Notes on mean nearest-neighbour distance and formation energy of crystals of four elements

I used UPET with PET-MAD-S 1.6+D3(BJ) to calculate the mean nearest-neighbour distance and formation energy of the 13 crystals of four elements in this table. The mean atomic mass in the table is not a calculated result. It follows from the formula.

```
crystal      structure  mean nearest-neighbour distance (Å)  mean atomic mass (u)  formation energy (eV/atom)
CaLiAlF6         P-31c                                 1.88                 20.89                      −3.906
Al2B4SbN5         Amm2                                 1.52                 24.08                      −0.187
CsRb2ScF6         I4/m                                 2.26                 46.28                      −3.580
Al2Cu2TeSe3         C2                                 2.42                 68.20                      −0.637
Zn4CdSe4S         Imm2                                 2.41                 72.19                      −0.863
GaInAsP         Pmc2_1                                 2.43                 72.61                      −0.403
GaIn2As2N        I-4m2                                 2.33                 77.20                      −0.193
Zn6Te4SeS         C222                                 2.50                 84.48                      −0.663
Bi4S4BrCl3          Pm                                 2.71                 95.87                      −0.860
In3AuP2Te2       P-4m2                                 2.62                107.32                      −0.289
InSbTe2Se          R3m                                 2.92                114.15                      −0.348
InSb3Te4Se2         Pm                                 2.88                114.84                      −0.291
Cd4HgTe4Se        Imm2                                 2.75                123.96                      −0.493
```

Sorting by mean atomic mass roughly sorts by mean nearest-neighbour distance too, since higher mean atomic masses tend to come with larger mean nearest-neighbour distances. I note GaIn2As2N against Al2Cu2TeSe3 as an exception: the mean atomic mass is 77.20 u vs. 68.20 u, so the mean atomic mass of GaIn2As2N is higher, while its mean nearest-neighbour distance, 2.33 Å, is smaller than the 2.42 Å I get for Al2Cu2TeSe3.